**Crystals of space group I-4: calculated longitudinal speed of sound, bulk modulus and shear modulus**

Using UPET at the PET-MAD-S 1.6+D3(BJ) level, I obtained the longitudinal speed of sound, bulk modulus and shear modulus for 10 crystals of space group I-4, as tabulated below. Note on the mass column: these values follow from the formulas and were not computed.

\begin{tabular}{lrrrr}
\hline
crystal & longitudinal speed of sound (km/s) & mean atomic mass (u) & bulk modulus (GPa) & shear modulus (GPa) \\
\hline
Li2LuYF8 & 5.1 & 35.8 & 88.66 & 35.1 \\
ZnAlInS4 & 4.8 & 47.9 & 48.08 & 25.8 \\
AlGaAg2S4 & 4.6 & 55.1 & 65.43 & 19.4 \\
Cd2SiGeAs4 & 4.5 & 78.2 & 64.79 & 31.4 \\
GaInAg2S4 & 4.1 & 66.1 & 61.68 & 14.6 \\
GaInAg2Se4 & 3.5 & 89.5 & 53.12 & 13.2 \\
GaInAg2Te4 & 3.3 & 113.8 & 45.02 & 13.4 \\
AlCdAgHgTe4 & 3.2 & 119.8 & 44.76 & 13.5 \\
HfTiS4 & 2.7 & 59.1 & 15.81 & 8.3 \\
GeSnTe4 & 2.5 & 117.0 & 19.23 & 11.8 \\
\hline
\end{tabular}

Li2LuYF8 shows the highest bulk modulus in the table, 88.66 GPa, while HfTiS4 shows the lowest, 15.81 GPa. I observe a tendency for the longitudinal speed of sound to increase along with the bulk modulus, with some exceptions. An exception: Cd2SiGeAs4 has a higher bulk modulus than ZnAlInS4 (64.79 GPa against 48.08 GPa), yet its longitudinal speed of sound of 4.5 km/s is lower than the 4.8 km/s of ZnAlInS4. These calculations do not show whether all of these crystals can be made, and some of them exist only on paper.